Here we summarize PET-OMAD-S calculations in UPET 0.3.1 of the heat capacity at 300 K, longitudinal speed of sound and shear modulus for 9 crystals of four elements.

| crystal | structure | isobaric heat capacity at 300 K (J/(K·mol of atoms)) | longitudinal speed of sound (km/s) | shear modulus (GPa) |
|---|---|---|---|---|
| HfTaCN | P4/mmm | 19.2 | 5.763 | 152 |
| Li4Zn4PN3 | P-43m | 20.7 | 6.467 | 68 |
| ZrHfNi4Si4 | Cmmm | 22.2 | 5.801 | 65 |
| YSc3Pt4Sb4 | P-43m | 24.1 | 4.473 | 55 |
| CaGaSiH | P3m1 | 19.3 | 5.537 | 39 |
| Mg2NiAgSb2 | P-4m2 | 24.2 | 4.348 | 35 |
| CdPbTeSe | R3m | 27.0 | 3.141 | 21 |
| MgZn2TeSe2 | P3m1 | 23.7 | 3.999 | 19 |
| CsK2La3S6 | C2/m | 25.1 | 4.064 | 19 |

If you sort the crystals by shear modulus, the longitudinal speed of sound mostly increases along with it, though a few crystals break the pattern. The trend does not hold for CdPbTeSe and CsK2La3S6. With 21 GPa against 19 GPa, CdPbTeSe has the higher shear modulus, and still its longitudinal speed of sound, at 3.141 km/s, is lower than that of CsK2La3S6, at 4.064 km/s. Keep in mind that such calculations say nothing about whether every one of these crystals can be made, and some are known only from theory.